The table below lists the birefringence and effective electron mass of 18 crystals of space group P-6m2, all calculated with PBEsol in VASP.

| crystal | birefringence, extraordinary less ordinary index | electron mass (mₑ) |
|---|---|---|
| CsRbZn2Br6 | 0.063 | 0.723 |
| Al2CuAgO4 | −0.245 | 0.696 |
| ZrSiO4 | 0.007 | 0.674 |
| NaSrCO3F | −0.132 | 0.669 |
| HfSiO4 | 0.006 | 0.653 |
| Ba3SeS2 | 0.071 | 0.601 |
| Ca3SeS2 | 0.061 | 0.567 |
| SnSiO4 | 0.024 | 0.544 |
| Sc2AlGaO6 | −0.066 | 0.542 |
| LaLuO3 | 0.278 | 0.499 |
| Mg3SeS2 | 0.086 | 0.476 |
| Y2AlGaO6 | −0.030 | 0.437 |
| NaCdCO3F | −0.174 | 0.425 |
| Cs3BrCl2 | 0.036 | 0.396 |
| K3IBr2 | 0.009 | 0.367 |
| LuScAl2O6 | −0.060 | 0.306 |
| CsRbMg2I3Br3 | −0.008 | 0.286 |
| Cs2Mg2I3Br3 | 0.000 | 0.283 |

No consistent pattern links the effective electron mass to the birefringence among the crystals listed. Among the entries, CsRbZn2Br6 has the largest effective electron mass at 0.723 mₑ, while Cs2Mg2I3Br3 has the smallest, at 0.283 mₑ.